## Crystals of space group I4_1/amd that contain silicon: shear modulus and lattice parameter a

Below are the shear modulus and lattice parameter a of 6 crystals of space group I4_1/amd that contain silicon. None of these numbers are measured. They come from PBEsol calculations done in Quantum ESPRESSO 7.5.

| crystal | shear modulus (GPa) | a (Å) |
|---|---|---|
| CaSi2 | 34.75 | 4.22 |
| SrSi2 | 41.35 | 4.39 |
| Si | 51.19 | 4.77 |
| SiSn2 | 36.22 | 5.44 |
| HfSiO4 | 109.16 | 6.58 |
| ZrSiO4 | 101.62 | 6.62 |

The shear modulus is highest for HfSiO4, with 109.16 GPa, and lowest for CaSi2, with 34.75 GPa. If you compare lattice parameters a and shear moduli, the crystals with the larger lattice parameters a mostly also have the higher shear moduli. The trend does not hold everywhere. SiSn2 has a larger lattice parameter a than SrSi2 (5.44 Å vs. 4.39 Å), and still its shear modulus (36.22 GPa) is lower than that of SrSi2 (41.35 GPa).